The values of outward shift of the neighbours and maximum shift of a host atom below were calculated, not measured. They cover 13 arsenic vacancies in crystals that contain arsenic and were obtained with PBEsol in VASP.

```
crystal      crystal structure                                      defect  mean outward shift of neighbours (Å)  max. shift of a host atom (Å)
LaAs                 rock salt                As vacancy, cell of 53 atoms                                   0.1                          0.108
B6As                      R-3m                As vacancy, cell of 55 atoms                                   0.0                          0.165
Ga3InAsP3                 P3m1                As vacancy, cell of 31 atoms                                  -0.1                          0.223
RbZn4As3                P4/mmm  As vacancy (8-fold site), cell of 31 atoms                                  -0.3                          0.270
Al2Ga5As7                  R3m  As vacancy (site 2 of 7), cell of 41 atoms                                  -0.3                          0.424
Al3In3SbAs5               P3m1  As vacancy (site 3 of 5), cell of 35 atoms                                  -0.4                          0.427
In5As4P                    R3m  As vacancy (site 3 of 4), cell of 29 atoms                                  -0.4                          0.430
Ga3B4As7                   R3m  As vacancy (site 5 of 7), cell of 41 atoms                                  -0.4                          0.526
Ga5As3N2                  Imm2  As vacancy (site 1 of 2), cell of 29 atoms                                  -0.4                          0.629
Al2In3As3P2                R3m  As vacancy (site 2 of 3), cell of 29 atoms                                  -0.2                          0.711
Al3Ga2InAs6                 Pm  As vacancy (site 3 of 6), cell of 23 atoms                                  -0.2                          0.806
Sb3AsSe3                   R3m                As vacancy, cell of 27 atoms                                  -0.2                          1.115
AlInSbAs                   R3m                As vacancy, cell of 27 atoms                                   0.0                          1.959
```

Between the outward shift of the neighbours and the maximum shift of a host atom, this table shows no clear connection. The mean maximum shift of a host atom is 1.167 Å among the 3 crystals that contain antimony. It is 0.429 Å among the others.